Films with (11-20) faces: density of states near the Fermi level and work function

Below are density of states near the Fermi level and work function for 15 films with (11-20) faces. They come from calculations with PBEsol, carried out in VASP.

<table>
<tr><th>crystal</th><th>crystal structure</th><th>film</th><th>DOS within 0.2 eV of the Fermi level (states/eV per atom)</th><th>work function (eV)</th></tr>
<tr><td>Lu(11-20)</td><td>hcp</td><td>6.9 Å</td><td>1.663</td><td>3.07</td></tr>
<tr><td>LiVO2(11-20)</td><td>R-3m</td><td>6.9 Å</td><td>0.529</td><td>3.30</td></tr>
<tr><td>TiTaC(11-20)</td><td>R3m</td><td>6.2 Å</td><td>0.933</td><td>3.42</td></tr>
<tr><td>HfSn(11-20)</td><td>–</td><td>8 Å, Hf at the surface</td><td>0.521</td><td>3.74</td></tr>
<tr><td>TiRh(11-20)</td><td>R-3m</td><td>10.2 Å</td><td>1.068</td><td>3.92</td></tr>
<tr><td>TaSiC2(11-20)</td><td>P3m1</td><td>9.6 Å</td><td>0.299</td><td>4.03</td></tr>
<tr><td>TiMnSb2(11-20)</td><td>–</td><td>8 Å, Ti at the surface</td><td>0.835</td><td>4.16</td></tr>
<tr><td>TiWC2(11-20)</td><td>R-3m</td><td>7.6 Å</td><td>0.511</td><td>4.20</td></tr>
<tr><td>Al3Cu4(11-20)</td><td>R-3m</td><td>5.4 Å</td><td>0.431</td><td>4.29</td></tr>
<tr><td>FeNi(11-20)</td><td>R-3m</td><td>7.4 Å</td><td>1.045</td><td>4.34</td></tr>
<tr><td>NiCuRu2(11-20)</td><td>R-3m</td><td>5.2 Å</td><td>1.657</td><td>4.61</td></tr>
<tr><td>Ta2NbB6(11-20)</td><td>–</td><td>9 Å, Nb at the surface</td><td>0.302</td><td>4.70</td></tr>
<tr><td>Ni2SbAs(11-20)</td><td>P-6m2</td><td>11.3 Å</td><td>0.596</td><td>4.79</td></tr>
<tr><td>Co2NiSi6(11-20)</td><td>P-3m1</td><td>5.7 Å</td><td>0.529</td><td>4.91</td></tr>
<tr><td>LiCdO2(11-20)</td><td>R-3m</td><td>4.8 Å</td><td>0.845</td><td>5.43</td></tr>
</table>

Knowing the work function of a crystal here says little about its density of states near the Fermi level. A pair close in work function but not in density of states near the Fermi level is NiCuRu2(11-20) and Ta2NbB6(11-20): work function 4.61 eV and 4.70 eV, density of states near the Fermi level 1.657 states/eV per atom and 0.302 states/eV per atom. LiCdO2(11-20) has the largest work function here, at 5.43 eV, and Lu(11-20) the smallest, at 3.07 eV.